## Table of volume per atom and density, crystals of four elements

Calculations with PBEsol in VASP 6.6.1 were carried out for 11 crystals of four elements. The table gives the resulting volume per atom and density.

```
crystal             volume per atom (Å³)  density (g/cm³)
Li2NbCuO4 (P-6m2)                  11.35             4.28
Al2Ga3InAs6 (P31m)                 23.61             4.85
CaZrCuO4 (I4mm)                    11.46             5.36
Al2In2AsN3 (Pm)                    15.34             5.42
Ca2TiTaO6 (Fm-3m)                  12.05             5.58
Eu2Sc2As2C (P-6m2)                 23.12             5.70
Sn4TeSeS2 (Cmmm)                   26.28             5.89
MgCdSn2O6 (Pmn2_1)                 11.62             6.72
ZnHgSeO (P3m1)                     18.83             7.96
Hf2TiNbN4 (R3m)                    10.63            10.82
Pd3Pt3SiGe2 (P-6)                  14.82            13.42
```

The table does not suggest any clear connection between the volume per atom and the density. For reference, density is obtained as the mean atomic mass over the volume per atom, and multiplying by 1.6605 converts u/Å³ to g/cm³. Not all of the crystals considered need be obtainable in practice. Calculations of this kind do not decide the matter, and some exist only on paper.